### The mean nearest-neighbour distance and minimum direct gap of single layers

Here we report calculated mean nearest-neighbour distance and minimum direct gap for 18 single layers. All values come from WC calculations run in GPAW.

| crystal | mean nearest-neighbour distance (Å) | minimum direct gap (eV) |
|---|---|---|
| PdS2 | 2.173 | 1.668 |
| PdSe2 | 2.408 | 1.478 |
| PtSnS4 | 2.417 | 1.718 |
| Ga6TeSe3S2 | 2.431 | 2.297 |
| ZrPtS4 | 2.439 | 0.991 |
| Tl2O | 2.513 | 0.710 |
| HfSnS4 | 2.542 | 0.957 |
| WMoTeSe3 | 2.553 | 1.353 |
| PdTe2 | 2.583 | 1.308 |
| SbAsS3 | 2.596 | 1.114 |
| K2O | 2.605 | 0.869 |
| Sn2SeS | 2.619 | 0.826 |
| Sb2S3 | 2.695 | 0.945 |
| Bi2S3 | 2.768 | 1.368 |
| Cs2O | 2.824 | 1.358 |
| CsF | 2.869 | 4.681 |
| Tl2S | 2.871 | 1.450 |
| Tl2Se | 2.984 | 1.510 |

The mean nearest-neighbour distance and the minimum direct gap vary largely independently of each other across the table. The minimum direct gap ranges from 0.710 eV for Tl2O to 4.681 eV for CsF.